### Point defects in crystals that contain cadmium: calculated substitution energy and maximum gap near the Fermi level

Calculations with r2SCAN+D3(BJ)-ATM in the unnamed code have given us the substitution energy and maximum gap near the Fermi level of 11 point defects in crystals that contain cadmium, which are set out in the table below.

```
crystal      crystal structure                      defect  substitution energy (eV)  max. gap near the Fermi level (eV)
CdCu2GeS4               Pmn2_1  Br-doped, cell of 32 atoms                     1.123                                 0.2
CdCu2SnSe4               I-42m  Bi-doped, cell of 32 atoms                     1.072                                 0.3
Mg2ZnCdO4               P4/mmm   P-doped, cell of 32 atoms                     7.187                                 0.3
Zn5Cd2Se2S5                R3m  Sb-doped, cell of 42 atoms                     3.349                                 0.7
CdSiAs2                  I-42d  Ga-doped, cell of 40 atoms                     0.918                                 1.0
In4CdP4S                   R3m  Al-doped, cell of 40 atoms                    −0.626                                 1.1
CdTe                  wurtzite  Cu-doped, cell of 36 atoms                     1.521                                 1.2
Cd3SeS2                     Cm  Te-doped, cell of 36 atoms                     0.614                                 1.3
CdSnO3                    Pnma  Ge-doped, cell of 40 atoms                     0.598                                 1.6
Li2CdGeSe4               I-42m  Zn-doped, cell of 40 atoms                    −0.011                                 1.9
CdCN2                     R-3m   B-doped, cell of 64 atoms                     0.380                                 2.7
```

The substitution energy ranges from −0.626 eV for Al-doped In4CdP4S up to 7.187 eV for P-doped Mg2ZnCdO4. There is a general tendency for the maximum gap near the Fermi level to be smaller where the substitution energy is higher, even if not every crystal follows it. Against this trend, Ge-doped CdSnO3 combines a higher substitution energy than Al-doped In4CdP4S (0.598 eV versus −0.626 eV) with a maximum gap near the Fermi level that is larger (1.6 eV versus 1.1 eV).

Defect energies are reported for neutral defects, with atoms exchanged against the pure elements.